What follows are the calculated distance to the site's neighbours and change in volume per atom of 11 arsenic-doped crystals. The method was MACE-MPA-0, and the program was MACE.

| crystal | crystal structure | defect | mean distance to neighbours (Å) | change in volume (%) |
|---|---|---|---|---|
| YSb | rock salt | As-doped, cell of 32 atoms | 3.00 | -1.10 |
| Na2Ag2TeSe | P4mm | As-doped, cell of 24 atoms | 2.98 | 0.04 |
| CaO | rock salt | As-doped, cell of 32 atoms | 2.65 | 5.84 |
| Ge2Sn | P3m1 | As-doped, cell of 24 atoms | 2.63 | 0.56 |
| ZnCdHgS3 | Cm | As-doped, cell of 36 atoms | 2.58 | 0.86 |
| ZrTi2NbSi8 | Cm | As-doped, cell of 48 atoms | 2.58 | 0.51 |
| Si3Ge2 | R3m | As-doped, cell of 40 atoms | 2.50 | 0.15 |
| Si13Ge3 | R3m | As-doped, cell of 32 atoms | 2.46 | -0.28 |
| Si7Ge | R3m | As-doped, +1% biaxial strain in the (0001) plane, cell of 32 atoms | 2.45 | -0.16 |
| K3SbSe4 | R3c | As-doped, cell of 32 atoms | 2.37 | -0.82 |
| NaSb3F10 | P6_3 | As-doped, cell of 28 atoms | 1.80 | 0.70 |

There is no clear link between the change in volume per atom and the distance to the site's neighbours in these crystals.